Results of a calculation of volume per atom, formation energy and band gap for crystals that contain indium

For this numerical experiment the volume per atom, formation energy and band gap of 15 crystals that contain indium were calculated with LAK, using VASP 6.6.1, and the results are collected in the following table. It should be kept in mind that such calculations cannot tell whether each of these crystals can be made, and several are known only on paper.

```
crystal     structure  volume per atom (Å³)  formation energy (eV/atom)  band gap (eV)
GaInN2         P4/mmm                11.494                       0.068          0.000
In4P3N          P-43m                23.732                      −0.295          0.276
YAl10InN12        P-1                 9.307                      −1.132          4.542
GaInSb2         P-4m2                34.123                      −0.294          0.000
In4SbAs3        P-43m                31.761                      −0.402          0.000
CuInS2          P-4m2                22.205                      −0.776          0.487
Sr3InO          Pm-3m                29.212                      −1.461          0.000
GaIn2AsP2        P3m1                25.842                      −0.443          0.618
Al2InN3          P3m1                12.296                      −0.985          1.841
Ga3InP4         P-4m2                22.320                      −0.532          2.043
ScAlGaInO6         R3                10.684                      −2.795          3.955
InBSbAs           R3m                24.400                       0.103          0.260
ScInO3            R3m                13.233                      −2.872          2.867
EuAl2In2         Imm2                25.430                      −0.239          0.000
InBO3            R-3c                10.736                      −2.406          3.658
```

On the whole, the formation energy is lower where the band gap is larger, even if not every pair of crystals follows this pattern. Not all crystals follow the trend, as GaIn2AsP2 and Sr3InO show. The band gap is larger for GaIn2AsP2 (0.618 eV versus 0.000 eV), but the formation energy of GaIn2AsP2, −0.443 eV/atom, is higher than that of Sr3InO, −1.461 eV/atom.

Another exception is found when YAl10InN12 is compared with ScInO3. With 4.542 eV against 2.867 eV, YAl10InN12 has the larger band gap of the two, yet its formation energy is higher, namely −1.132 eV/atom as opposed to −2.872 eV/atom for ScInO3. At the upper end of the formation energy values stands InBSbAs with 0.103 eV/atom, and at the lower end stands ScInO3 with −2.872 eV/atom. For the 4 crystals that contain oxygen, the mean formation energy is −2.384 eV/atom, and for all other crystals in the table it is −0.448 eV/atom.